Calculated lattice parameter a, Debye temperature, elastic constant C12 and elastic constant C11 for crystals of the Cu3Au type

Below are the lattice parameter a, Debye temperature, elastic constant C12 and elastic constant C11 of 16 crystals of the Cu3Au type. We calculated them with PET-MAD-S 1.6, using UPET.

```
crystal,a (Å),elastic Debye temperature (K),C12 (GPa),C11 (GPa)
TaRh3,3.87,433,167.22,384.4
AlPt3,3.90,312,168.05,301.5
Cu3Pt,3.69,343,142.25,232.8
Pd3Sn,4.00,288,107.21,188.1
LuPd3,4.05,272,96.61,185.2
Cu3Pd,3.67,337,117.08,177.2
Cu3Ge,3.67,305,101.85,155.5
InCu3,3.81,310,96.93,147.7
Cd3Pd,4.21,196,74.19,105.5
Mg3Sn,4.45,332,26.03,83.2
YIn3,4.61,218,39.47,81.3
MgCd3,4.39,162,38.15,74.2
ZrIn3,4.47,149,64.95,71.4
AuSn3,4.57,119,55.97,64.0
AgSn3,4.61,119,50.51,58.3
NaIn3,4.65,174,23.74,48.1
```

Crystals with a higher elastic constant C12 tend to have a smaller lattice parameter a. The rule is not strict. AlPt3 is an exception. Its elastic constant C12 is higher than that of Cu3Ge (168.05 GPa against 101.85 GPa). Yet its lattice parameter a is larger: 3.90 Å against 3.67 Å. Another counter-example is AuSn3 compared with MgCd3. The higher elastic constant C12 belongs to AuSn3, with 55.97 GPa against 38.15 GPa. Even so, AuSn3 has a lattice parameter a of 4.57 Å, which is larger than the 4.39 Å of MgCd3.